Below are 6 crystals that contain potassium with their Young's modulus, mean nearest-neighbour distance and bulk modulus. The values come from calculations with r2SCAN, run in VASP 6.6.1.

\begin{tabular}{lrrrr}
\hline
crystal & structure & Young's modulus (GPa) & mean nearest-neighbour distance (Å) & bulk modulus (GPa) \\
\hline
K8SeS3 & Pm-3m & 24.6 & 3.228 & 19.66 \\
KCdBi & P4/nmm & 29.1 & 3.246 & 22.05 \\
KSnSb & P6\_3mc & 36.9 & 3.132 & 23.89 \\
KPb2PCl2 & P-6m2 & 41.3 & 3.019 & 34.81 \\
K2PtC2 & P-3m1 & 50.8 & 2.105 & 43.30 \\
Rb2KAlF6 & Fm-3m & 57.6 & 2.137 & 46.65 \\
\hline
\end{tabular}

A larger mean nearest-neighbour distance goes with a lower Young's modulus in most cases here. One exception is KCdBi against K8SeS3. KCdBi has the larger mean nearest-neighbour distance (3.246 Å against 3.228 Å), but its Young's modulus is higher: 29.1 GPa against 24.6 GPa. The mean nearest-neighbour distance is largest for KCdBi (3.246 Å) and smallest for K2PtC2 (2.105 Å).